For 11 crystals that contain gallium, we calculated the minimum direct gaps with PBE+D2 as implemented in Quantum ESPRESSO. Before these calculations, the structures were relaxed with PBE+D3(BJ), which is a different method. Unlike the other columns, the mean atomic mass was not calculated but taken from the formula.

| crystal | minimum direct gap (eV) | mean atomic mass (u) |
|---|---|---|
| Ga3InS4 (P3m1) | 1.2 | 57 |
| Ga3InTe4 (P3m1) | 0.3 | 104 |
| GaInSe2 (R3m) | 0.3 | 86 |
| GaInSe2 (P3m1) | 0.4 | 86 |
| GaInO2 (R3m) | 0.3 | 54 |
| Ga3InSe4 (P3m1) | 0.5 | 80 |
| GaIn3Se3S (P3m1) | 0.5 | 85 |
| GaInS2 (R3m) | 0.9 | 62 |
| GaAlN2 (P-6m2) | 1.9 | 31 |
| Ga4Se3S (P3m1) | 0.9 | 68 |
| GaCl (R-3m) | 2.0 | 53 |

On the whole, the minimum direct gap and the mean atomic mass move in opposite directions, with a larger minimum direct gap mostly matching a lower mean atomic mass. A departure from this pattern appears for Ga3InSe4 and GaInO2. The minimum direct gap is larger for Ga3InSe4 (0.5 eV) than for GaInO2 (0.3 eV), yet the mean atomic mass is higher for Ga3InSe4 (80 u) than for GaInO2 (54 u). The mean minimum direct gap is 0.6 eV among the 8 crystals that contain indium and 1.6 eV among the others.